The table below lists formation energy and volume per atom for 14 crystals of space group P4/mmm, calculated with PBEsol in GPAW 26.7.0.

```json
[
  {"crystal": "Mg2ZnCdO4", "formation energy (eV/atom)": -1.889, "volume per atom (Å³)": 10.6},
  {"crystal": "CaMgH4", "formation energy (eV/atom)": -0.336, "volume per atom (Å³)": 10.7},
  {"crystal": "NiCu3", "formation energy (eV/atom)": 0.014, "volume per atom (Å³)": 11.1},
  {"crystal": "FeNi5PdRe", "formation energy (eV/atom)": 0.029, "volume per atom (Å³)": 11.6},
  {"crystal": "InNi6As", "formation energy (eV/atom)": -0.173, "volume per atom (Å³)": 11.8},
  {"crystal": "BaSrTi2O6", "formation energy (eV/atom)": -3.205, "volume per atom (Å³)": 12.2},
  {"crystal": "Al3Cu2Pt", "formation energy (eV/atom)": -0.450, "volume per atom (Å³)": 13.5},
  {"crystal": "HfSn3O6", "formation energy (eV/atom)": -1.884, "volume per atom (Å³)": 13.6},
  {"crystal": "CoNiSi2Ge2", "formation energy (eV/atom)": -0.378, "volume per atom (Å³)": 13.8},
  {"crystal": "TaAl2Cu", "formation energy (eV/atom)": -0.254, "volume per atom (Å³)": 14.6},
  {"crystal": "Al5Pt", "formation energy (eV/atom)": -0.310, "volume per atom (Å³)": 15.6},
  {"crystal": "Li3Au", "formation energy (eV/atom)": 0.020, "volume per atom (Å³)": 19.2},
  {"crystal": "ZnSnSeS", "formation energy (eV/atom)": -0.389, "volume per atom (Å³)": 21.0},
  {"crystal": "CdSn3Pb2Te6", "formation energy (eV/atom)": -0.297, "volume per atom (Å³)": 31.0}
]
```

Across these crystals, volume per atom and formation energy vary without a clear connection. Formation energy is highest for FeNi5PdRe (0.029 eV/atom) and lowest for BaSrTi2O6 (-3.205 eV/atom). A similar volume per atom does not mean a similar formation energy: Mg2ZnCdO4 and CaMgH4 have 10.6 Å³ and 10.7 Å³, but -1.889 eV/atom and -0.336 eV/atom. Averaged over the 3 crystals that contain oxygen, formation energy is -2.326 eV/atom. Over the other crystals it is -0.229 eV/atom.